The table below lists the maximum zone-centre phonon frequency without LO shift, minimum optical phonon frequency and Young's modulus of 7 crystals that contain yttrium, all calculated with PET-MAD-S 1.6 in UPET 0.3.1.

| crystal | max. phonon at Γ, no LO shift (cm⁻¹) | min. optical phonon at Γ (cm⁻¹) | Young's modulus (GPa) |
|---|---|---|---|
| Y2PCl3 (P4/mmm) | 250.9 | 21.21 | 82 |
| YPd2Si2 (I4/mmm) | 449.3 | 106.13 | 149 |
| YScInN3 (Imm2) | 536.9 | 127.86 | 269 |
| YSc5N6 (C2/m) | 651.8 | 171.97 | 362 |
| YAlIn2N4 (I-42m) | 652.8 | 137.90 | 137 |
| YSc2N3 (C2/m) | 653.9 | 146.01 | 329 |
| YAlIn2N4 (Cm) | 676.7 | 96.73 | 137 |

In most of the table, the Young's modulus grows with the minimum optical phonon frequency, so that a higher minimum optical phonon frequency tends to come with a higher Young's modulus. One exception: YAlIn2N4 (I-42m) has a higher minimum optical phonon frequency than YPd2Si2 (137.90 cm⁻¹ against 106.13 cm⁻¹), while its Young's modulus is lower (137 GPa against 149 GPa). If we take the 3 crystals that contain scandium, their minimum optical phonon frequency averages 148.61 cm⁻¹. For the rest of the table the average is 90.49 cm⁻¹. Of all the crystals in the table, YSc5N6 has the highest minimum optical phonon frequency, 171.97 cm⁻¹, and Y2PCl3 the lowest, 21.21 cm⁻¹.